What follows is a table of longitudinal speed of sound, maximum zone-centre phonon frequency without LO shift and Poisson's ratio for 8 crystals that contain caesium, computed with PBEsol in GPAW 26.7.0.

```
crystal,longitudinal speed of sound (km/s),"max. phonon at Γ, no LO shift (cm⁻¹)",Poisson's ratio
CsI (rock salt),2.04,61.98,0.3060
CsBr (rock salt),2.31,72.40,0.3029
CsKSe (half-Heusler),2.62,101.11,0.3486
Cs3CuGe4 (Pmmn),2.61,270.87,0.2755
CsLiTe (P4/nmm),2.65,311.99,0.2651
Cs2PtS2 (Immm),3.10,345.30,0.2937
CsBiO3 (cubic perovskite),4.74,392.41,0.1987
CsTiTlH6 (P3m1),2.61,1576.20,0.2441
```

- In general, a higher longitudinal speed of sound comes with a higher maximum zone-centre phonon frequency without LO shift in this table.
- Not every crystal follows the trend. For CsLiTe the longitudinal speed of sound is 2.65 km/s, higher than the 2.61 km/s of CsTiTlH6, and still its maximum zone-centre phonon frequency without LO shift (311.99 cm⁻¹) is lower than that of CsTiTlH6 (1576.20 cm⁻¹).
- Between CsLiTe and CsTiTlH6 there is little difference in longitudinal speed of sound (2.65 km/s vs. 2.61 km/s), but a clear one in maximum zone-centre phonon frequency without LO shift (311.99 cm⁻¹ vs. 1576.20 cm⁻¹).
- CsBiO3 has the highest longitudinal speed of sound here (4.74 km/s), and CsI the lowest (2.04 km/s).